For 6 crystals of space group Imm2 that contain nitrogen we calculated the densities of states near the Fermi level with LAK in VASP, and the results are in the table below. We relaxed the structures with r2SCAN first and then ran the calculations on them. The mean atomic mass is not a calculated result. It follows directly from the formula.

| crystal | mean atomic mass (u) | DOS within 0.2 eV of the Fermi level (states/eV per atom) |
|---|---|---|
| TiCr3N2 | 38.6 | 0.58 |
| ZrHf2Ti2N5 | 61.4 | 0.38 |
| TiMo3N2 | 60.6 | 0.34 |
| TiW3N2 | 104.6 | 0.33 |
| ZrHf4CN4 | 87.3 | 0.28 |
| ZrHf2CN2 | 81.4 | 0.24 |

The highest density of states near the Fermi level in the table belongs to TiCr3N2 (0.58 states/eV per atom), the lowest density of states near the Fermi level to ZrHf2CN2 (0.24 states/eV per atom). There is a rough trend that the mean atomic mass is lower where the density of states near the Fermi level is higher. TiW3N2 and ZrHf2CN2 go the other way. Although the density of states near the Fermi level of TiW3N2 (0.33 states/eV per atom) is higher than that of ZrHf2CN2 (0.24 states/eV per atom), the mean atomic mass of TiW3N2 (104.6 u) is higher than that of ZrHf2CN2 (81.4 u). If we split the table, the 3 crystals that contain zirconium average 0.30 states/eV per atom in density of states near the Fermi level, and the remaining ones 0.42 states/eV per atom.

Keep in mind that these calculations say nothing about whether every crystal here can be made. Some are known only on paper.